Listed below are 7 crystals of space group Pm together with their Debye temperature and Young's modulus. All values were obtained from PET-OMAD-S calculations performed in UPET.

```
crystal	elastic Debye temperature (K)	Young's modulus (GPa)
Si7GeC8	1032	403.28
Al3GaSbAs2P	337	86.45
Pt2Ir2Si3Ge	328	201.57
Al3GaSb2AsP	314	81.49
Pt8Si5Ge3	287	158.91
AlGa4In3Sb8	212	56.59
Cd2Ag4GeSnS8	208	42.59
```

Of the crystals listed, Si7GeC8 has the highest Young's modulus (403.28 GPa) and Cd2Ag4GeSnS8 the lowest (42.59 GPa). As a tendency, the Young's modulus is higher for crystals whose Debye temperature is higher. The tendency does not hold for Al3GaSbAs2P and Pt2Ir2Si3Ge. Although the Debye temperature of Al3GaSbAs2P is higher (337 K compared with 328 K), its Young's modulus, 86.45 GPa, is lower than that of Pt2Ir2Si3Ge, 201.57 GPa. Separating the 3 crystals that contain silicon from the others gives mean values of the Young's modulus of 254.59 GPa and 66.78 GPa, respectively.